### Calculated values of Fermi velocity, density and mean nearest-neighbour distance, crystals of space group Fd-3m

For 14 crystals of space group Fd-3m, the Fermi velocity, density and mean nearest-neighbour distance were calculated with LDA in SIESTA. The results are given below. The column for mean atomic mass is derived from the formula of each crystal and involves no calculation. Volumes calculated with LDA are usually slightly smaller than measured ones, which makes the densities slightly too high.

| crystal | mean atomic mass (u) | mean Fermi velocity (×10⁵ m/s) | density (g/cm³) | mean nearest-neighbour distance (Å) |
|---|---|---|---|---|
| NaPd | 65 | 4.8 | 6.485 | 2.782 |
| LiZn | 36 | 10.6 | 4.660 | 2.558 |
| NaIn | 69 | 7.6 | 4.947 | 3.109 |
| LiIn | 61 | 6.1 | 5.385 | 2.900 |
| AlAg | 67 | 9.0 | 6.887 | 2.764 |
| NbW | 138 | 8.2 | 14.233 | 2.758 |
| AlCu | 45 | 8.3 | 5.813 | 2.561 |
| VW | 117 | 5.5 | 13.830 | 2.636 |
| AlAu | 112 | 8.2 | 11.261 | 2.778 |
| AlCd | 70 | 12.9 | 6.111 | 2.909 |
| LiCd | 60 | 10.6 | 5.856 | 2.801 |
| LiGa | 38 | 4.9 | 4.530 | 2.633 |
| TaW | 182 | 7.3 | 18.773 | 2.757 |
| NaAu | 110 | 8.0 | 9.849 | 2.888 |

Sorting by mean atomic mass does not produce any recognizable order in the mean nearest-neighbour distance. Moving down the group in VW 2.636 Å, NbW 2.758 Å, TaW 2.757 Å, the mean nearest-neighbour distance does not follow a monotonic course. Across the table, NaIn is at the top end of the mean nearest-neighbour distance range with 3.109 Å, and LiZn is at the bottom end with 2.558 Å.